Below are calculated values for 15 crystals of two elements. The table gives the Fermi velocity and density of states near the Fermi level, computed with revPBE in FLEUR. All structures come from an earlier relaxation with PBE. The mean atomic mass comes from the formula, not from the calculations.

```
crystal             mean atomic mass (u)  mean Fermi velocity (×10⁵ m/s)  DOS within 0.2 eV of the Fermi level (states/eV per atom)
CaSi2 (CdI2 type)                  32.08                            6.34                                                        0.2
SrSi2 (CdI2 type)                  47.93                            6.12                                                        0.2
TiRu (CsCl type)                   74.47                            7.06                                                        0.3
TaN (NiAs type)                    97.48                            4.79                                                        0.3
MnSi2 (I4/mmm)                     37.04                            4.21                                                        0.3
PtGe (zinc blende)                133.86                            9.17                                                        0.4
GaNi (CsCl type)                   64.21                            7.07                                                        0.4
BeNi (CsCl type)                   33.85                            4.44                                                        0.5
SrHg (CsCl type)                  144.11                            6.02                                                        0.7
ScCu (CsCl type)                   54.25                            4.85                                                        0.7
HfIr3 (Cu3Au type)                188.79                            4.81                                                        0.7
CoCu2 (I4/mmm)                     62.01                            3.62                                                        0.8
CoMo2 (fluorite)                   83.61                            3.28                                                        1.3
Pt2Rh (CdI2 type)                 164.36                            3.53                                                        1.9
CaSi (zinc blende)                 34.08                            1.22                                                        3.3
```

As a tendency, the Fermi velocity is lower in crystals whose density of states near the Fermi level is higher. An exception to the trend: SrHg has a higher density of states near the Fermi level than MnSi2 (0.7 states/eV per atom against 0.3 states/eV per atom), but a higher Fermi velocity (6.02 ×10⁵ m/s against 4.21 ×10⁵ m/s). The Fermi velocity is highest for PtGe (9.17 ×10⁵ m/s) and lowest for CaSi (1.22 ×10⁵ m/s).